**A comparison of outward shift of the neighbours, density of states near the Fermi level and maximum shift of a host atom in point defects in crystals that contain gallium**

This table reports calculated outward shift of the neighbours, density of states near the Fermi level and maximum shift of a host atom for 6 point defects in crystals that contain gallium. All values come from PBE calculations performed in Quantum ESPRESSO.

```
crystal    crystal structure                                      defect  mean outward shift of neighbours (Å)  DOS within 0.4 eV of the Fermi level (states/eV per atom)  max. shift of a host atom (Å)
Al2Ga4PN5               P3m1  Al vacancy (site 2 of 2), cell of 35 atoms                                   0.5                                                       0.15                          0.572
Ga2SbAs                  R3m                As vacancy, cell of 27 atoms                                  -0.6                                                       0.25                          2.485
GaMo6Sb                 Pm-3                Sb vacancy, cell of 31 atoms                                  -0.1                                                       0.54                          0.111
GaPb3               P6_3/mmc         Pb-on-Ga antisite, cell of 24 atoms                                   0.1                                                       0.56                          0.063
Ti4GaBiC2              P-6m2          Ga-on-C antisite, cell of 32 atoms                                   0.2                                                       0.57                          0.246
GaMo3                  Pm-3n                Mo vacancy, cell of 31 atoms                                   0.0                                                       0.59                          0.089
```

The data suggest an inverse tendency: where the density of states near the Fermi level is higher, the maximum shift of a host atom is usually smaller. An exception is the As vacancy in Ga2SbAs. Its density of states near the Fermi level (0.25 states/eV per atom) is higher than that of the Al vacancy in Al2Ga4PN5 (0.15 states/eV per atom), yet its maximum shift of a host atom, 2.485 Å, is larger than the 0.572 Å of the Al vacancy in Al2Ga4PN5. The density of states near the Fermi level ranges from 0.15 states/eV per atom for the Al vacancy in Al2Ga4PN5 to 0.59 states/eV per atom for the Mo vacancy in GaMo3.